For 11 crystals of space group R-3m that contain tin, the density of states near the Fermi level, density and mean nearest-neighbour distance given below were calculated with PBE using GPAW.

```
crystal	DOS within 0.2 eV of the Fermi level (states/eV per atom)	density (g/cm³)	mean nearest-neighbour distance (Å)
ZnSnTe2	0.32	6.54	2.9814
La2AgAu4Sn	0.39	11.41	3.0875
Li5Sn2	0.17	3.55	2.7899
Sn	0.55	6.74	3.0836
Li4InCuSn2	0.33	5.16	2.7589
Sn2PN	0.37	6.55	2.5695
CaLi4CdSn2	0.27	4.22	2.8566
Li4InAuSn2	0.31	6.51	2.8007
Li4In2SnPb	0.34	5.90	2.9557
Ni3SnPbS2	0.53	7.66	2.3648
Li4InAgSn2	0.33	5.43	2.8330
```

The mean nearest-neighbour distance does not follow the density in any clear way here. La2AgAu4Sn has the largest mean nearest-neighbour distance in the table, 3.0875 Å, and Ni3SnPbS2 the smallest, 2.3648 Å.

Densities calculated with PBE are usually slightly too low, because the volumes are slightly too large.